I ran PET-MAD-S 1.6 calculations in UPET 0.3.1 for 13 point defects in crystals that contain molybdenum, and the table gives the resulting outward shift of the neighbours and maximum shift of a host atom.

```
crystal   crystal structure                                                                                    defect  mean outward shift of neighbours (Å)  max. shift of a host atom (Å)
RuMoN2             P6_3/mmc                                                              Mo vacancy, cell of 31 atoms                                 0.077                          0.443
OsMo3                 Pm-3n                                                              Mo vacancy, cell of 31 atoms                                −0.049                          0.170
Al10WMo                P312                                                Al vacancy (site 5 of 5), cell of 35 atoms                                −0.034                          0.101
Ti3Al8Mo               Imm2                                                Al vacancy (site 7 of 8), cell of 23 atoms                                 0.000                          0.100
WMoS4                     –                                                 S-on-Mo antisite, sheet, cell of 36 atoms                                 0.086                          0.100
MoSi3C4                P3m1                                         Mo-on-Si antisite (site 2 of 3), cell of 32 atoms                                 0.084                          0.088
Nb7MoN8                Pmm2                                                Nb vacancy (site 5 of 5), cell of 31 atoms                                 0.073                          0.074
MoB2               P6_3/mmc                                                 B vacancy (site 1 of 3), cell of 47 atoms                                 0.047                          0.069
NbAl6Mo              P4/mmm                                      Al vacancy (next to 8 Al and 4 Nb), cell of 31 atoms                                −0.040                          0.068
Ti3MoN2                Imm2  Mo-on-Ti antisite (site 3 of 3), −3% biaxial strain in the (001) plane, cell of 30 atoms                                 0.056                          0.064
W3Mo5N8                  Pm                                          W-on-Mo antisite (site 2 of 5), cell of 32 atoms                                −0.014                          0.053
V5Mo                  P-3m1                                                        V-on-Mo antisite, cell of 36 atoms                                 0.017                          0.037
Mo3Si                 Pm-3n                                                              Si vacancy, cell of 31 atoms                                −0.011                          0.011
```

The maximum shift of a host atom does not follow the outward shift of the neighbours in any recognisable pattern here. The largest outward shift of the neighbours in the table belongs to the S-on-Mo antisite in WMoS4 (0.086 Å), and the smallest to the Mo vacancy in OsMo3 (−0.049 Å). The 3 crystals that contain aluminium have a mean outward shift of the neighbours of −0.025 Å, against 0.037 Å for the others.